The table lists the Fermi velocity and volume per atom of 16 crystals that contain tantalum, which I calculated with mBEEF in VASP 6.6.1.

```
crystal             mean Fermi velocity (×10⁵ m/s)  volume per atom (Å³)
TaCo2Ru (P4/mmm)                               3.6                 12.41
Ta2C (R-3m)                                    4.0                 13.58
TaC (zinc blende)                              7.5                 13.73
TaS (NiAs type)                                6.5                 14.89
TaAl3 (I4/mmm)                                 3.4                 15.39
TaP (WC type)                                  3.9                 15.40
TaP (rock salt)                                7.7                 15.66
TaW2Mo (Heusler)                               8.2                 15.78
TiTaW2 (Heusler)                               5.5                 15.85
TaPd (P4/nmm)                                  4.8                 16.01
TaPt (P4/nmm)                                  5.4                 16.13
TaNbW2 (Heusler)                               7.7                 16.24
TaAu3 (P4/mmm)                                 6.9                 16.85
TaNb (Cmmm)                                    5.5                 17.41
TaGe (zinc blende)                             4.1                 23.83
TaSn (zinc blende)                             3.0                 30.23
```

The volume per atom ranges from 12.41 Å³ for TaCo2Ru to 30.23 Å³ for TaSn. I find no clear link between the Fermi velocity and the volume per atom in this set.